UPET was used to compute the mean nearest-neighbour distances of 14 crystals of four elements with PET-MAD-S 1.6. The table collects the results. No calculation went into the mean atomic mass. The formula determines it.

| crystal | structure | mean atomic mass (u) | mean nearest-neighbour distance (Å) |
|---|---|---|---|
| Y3Sc2AlN6 | Cm | 39 | 2.2245 |
| NbVBC | R3m | 42 | 2.1636 |
| AlIn3Cd2O8 | R-3m | 52 | 2.0606 |
| HfAl2PbO6 | I-42m | 54 | 1.9924 |
| KNaPbN2 | P-4m2 | 59 | 2.4319 |
| Zr4ZnGeC2 | P-6m2 | 66 | 2.4568 |
| Ni2PdPtSi4 | Pm | 66 | 2.3397 |
| ZrHfCN | R3m | 74 | 2.2953 |
| BaHfInSi2 | Cmmm | 97 | 2.7496 |
| Sr2Pd3PtAs4 | Cm | 99 | 2.6409 |
| Cd3BiAs2P | P-6m2 | 104 | 2.6163 |
| GeSn2Te2Se | Cm | 107 | 2.8733 |
| Ge2Pb2TeSe3 | Cm | 116 | 2.7282 |
| Cs2BiSbTe4 | C2/m | 138 | 3.3129 |

There is a clear trend. A higher mean atomic mass tends to come with a larger mean nearest-neighbour distance. A few crystals may break it. The tendency does not hold for HfAl2PbO6 and Y3Sc2AlN6. With 54 u against 39 u, HfAl2PbO6 has the higher mean atomic mass, but with 1.9924 Å against 2.2245 Å, its mean nearest-neighbour distance is smaller. At the top for mean nearest-neighbour distance stands Cs2BiSbTe4, with 3.3129 Å. At the bottom stands HfAl2PbO6, with 1.9924 Å. These are calculated results. They do not show whether all of the crystals can be made, and some of them exist only on paper.